The table lists the density of states near the Fermi level and formation energy of 10 crystals that contain iodine, as calculated with PBE+D3(BJ) in GPAW.

| crystal | DOS within 0.2 eV of the Fermi level (states/eV per atom) | formation energy (eV/atom) |
|---|---|---|
| WAsI (P-6m2) | 0.77 | 0.319 |
| WPI (P-6m2) | 0.55 | 0.208 |
| NbBi2SbI2 (P-6m2) | 0.72 | 0.044 |
| MoAsI (R3m) | 0.25 | -0.078 |
| TaSbAs2I2 (P-6m2) | 0.75 | -0.088 |
| AuSbI2Cl2 (P3m1) | 0.63 | -0.327 |
| AgSbI2Cl2 (P3m1) | 0.51 | -0.458 |
| BiSbI4Cl4 (Pmmm) | 0.63 | -0.675 |
| CaNiPI (R3m) | 0.81 | -0.838 |
| NbSbI4Cl4 (Pmmm) | 0.30 | -0.894 |

For CaNiPI, a density of states near the Fermi level of 0.81 states/eV per atom is calculated, which is the highest in the table. The lowest density of states near the Fermi level is that of MoAsI, 0.25 states/eV per atom. In this table, density of states near the Fermi level and formation energy do not appear to be related in any clear way.